# Values of bulk modulus, Debye temperature and shear modulus for crystals with the zinc-blende structure

Listed here are 13 crystals with the zinc-blende structure together with their bulk modulus, Debye temperature and shear modulus. All values were obtained from PBEsol calculations carried out in SIESTA 5.4.2.

| crystal | bulk modulus (GPa) | elastic Debye temperature (K) | shear modulus (GPa) |
|---|---|---|---|
| YSb | 40.85 | 71.5 | 2 |
| MgSe | 48.43 | 249.8 | 16 |
| AlSb | 54.27 | 284.9 | 30 |
| MgS | 57.01 | 365.8 | 20 |
| SiSn | 59.60 | 318.8 | 38 |
| InP | 66.48 | 293.9 | 32 |
| SiGe | 84.02 | 461.7 | 59 |
| AlP | 84.04 | 533.8 | 45 |
| CuS | 93.26 | 210.3 | 12 |
| SnC | 127.12 | 464.9 | 85 |
| GeC | 168.21 | 709.1 | 143 |
| SiC | 218.60 | 1145.7 | 186 |
| NbC | 219.93 | 444.6 | 64 |

Crystals with a higher shear modulus generally have a higher bulk modulus as well. The tendency does not hold for SiSn and CuS: SiSn has the higher shear modulus of the two, 38 GPa against 12 GPa, but its bulk modulus, 59.60 GPa, is lower than that of CuS, 93.26 GPa. A mean bulk modulus of 183.47 GPa is found for the 4 crystals that contain carbon, against 65.33 GPa for all others in the table.